Calculated longitudinal speed of sound, band gap and Poisson's ratio for crystals of space group Imm2 that contain phosphorus

For 6 crystals of space group Imm2 that contain phosphorus, longitudinal speed of sound, band gap and Poisson's ratio were calculated with r2SCAN+D3(BJ) in VASP 6.6.1, and the table gives the results.

| crystal | longitudinal speed of sound (km/s) | band gap (eV) | Poisson's ratio |
|---|---|---|---|
| Al3Sb2P | 5.559 | 1.1 | 0.26 |
| Ga3As2P | 5.484 | 1.5 | 0.24 |
| Ga3SbAsP | 4.873 | 0.7 | 0.27 |
| In3SbAsP | 4.173 | 0.2 | 0.29 |
| In3As2P | 4.414 | 0.4 | 0.29 |
| In3Sb2P | 3.977 | 0.1 | 0.29 |

At the ends of the band gap range stand In3Sb2P, with 0.1 eV, and Ga3As2P, with 1.5 eV. Broadly, band gap rises with longitudinal speed of sound. The tendency fails for Al3Sb2P and Ga3As2P: longitudinal speed of sound 5.559 km/s against 5.484 km/s, band gap 1.1 eV against 1.5 eV. The crystal with the higher longitudinal speed of sound, Al3Sb2P, has the smaller band gap. The 3 crystals that contain indium have a mean band gap of 0.2 eV, the others one of 1.1 eV.